The table below lists the outward shift of the neighbours, defect formation energy and maximum shift of a host atom of 10 titanium vacancies in crystals that contain nitrogen, as calculated with SevenNet-l3i5 in SevenNet 0.13.0.

```
crystal	crystal structure	defect	mean outward shift of neighbours (Å)	defect formation energy (eV)	max. shift of a host atom (Å)
Hf2Ti2C3N	R-3m	Ti vacancy, cell of 31 atoms	0.078	7.42	0.1
Ti3CN2	I4/mmm	Ti vacancy (next to 4 C and 2 N), cell of 29 atoms	0.084	5.54	0.1
HfTi3N4	Pm-3m	Ti vacancy, cell of 31 atoms	0.087	2.99	0.1
HfTi2N3	P2/m	Ti vacancy (site 1 of 3), cell of 23 atoms	0.102	2.78	0.1
ZrHfTiN3	P3m1	Ti vacancy, cell of 23 atoms	0.113	3.35	0.1
Hf3TiN4	Pm-3m	Ti vacancy, cell of 31 atoms	0.116	1.87	0.1
HfTiN	Cmmm	Ti vacancy, cell of 23 atoms	0.133	2.54	0.2
TiGa3N4	Pm-3m	Ti vacancy, cell of 31 atoms	0.133	2.64	0.4
ZrTiN2	P4/mmm	Ti vacancy, cell of 31 atoms	0.136	2.82	0.2
ZrTi7N4	Amm2	Ti vacancy (site 2 of 4), cell of 23 atoms	0.145	2.76	0.2
```

- As a rule, those crystals whose outward shift of the neighbours is larger also have a maximum shift of a host atom that is larger.
- Not every crystal fits. The Ti vacancy in ZrTi7N4 has a larger outward shift of the neighbours than the Ti vacancy in TiGa3N4 (0.145 Å against 0.133 Å), but a smaller maximum shift of a host atom (0.2 Å against 0.4 Å).
- The extremes of the outward shift of the neighbours in this set are the Ti vacancy in ZrTi7N4, at 0.145 Å, and the Ti vacancy in Hf2Ti2C3N, at 0.078 Å, the former being the largest and the latter the smallest.

Only neutral defects are treated, and the energies assume that atoms are exchanged with the pure elements.